Crystals of space group P3m1 that contain sulfur: band gaps

Calculations with MS2 in VASP gave the band gaps of 11 crystals of space group P3m1 that contain sulfur, which are listed in the table. The crystal structures had been relaxed with PBE+D3(BJ) before these calculations. Mean atomic masses were taken from the formulas, not from the calculations.

| crystal | band gap (eV) | mean atomic mass (u) |
|---|---|---|
| TiWSe3S | 0.00 | 83.4 |
| SnSeS | 1.06 | 76.6 |
| HfSnSeS3 | 0.78 | 78.7 |
| ReMoSeS3 | 0.00 | 76.2 |
| GeSeS | 0.22 | 61.2 |
| W2Se3S | 0.91 | 106.1 |
| TiSnSeS3 | 0.21 | 57.0 |
| ZrSnSeS3 | 0.71 | 64.2 |
| HfSeS | 0.71 | 96.5 |
| ReWSe3S | 0.00 | 106.5 |
| Re4TeSe5S2 | 0.00 | 111.0 |

No clear connection between the band gap and the mean atomic mass appeared in these data. Calculations of this kind do not show whether a crystal can be made, and some of the crystals here exist only on paper.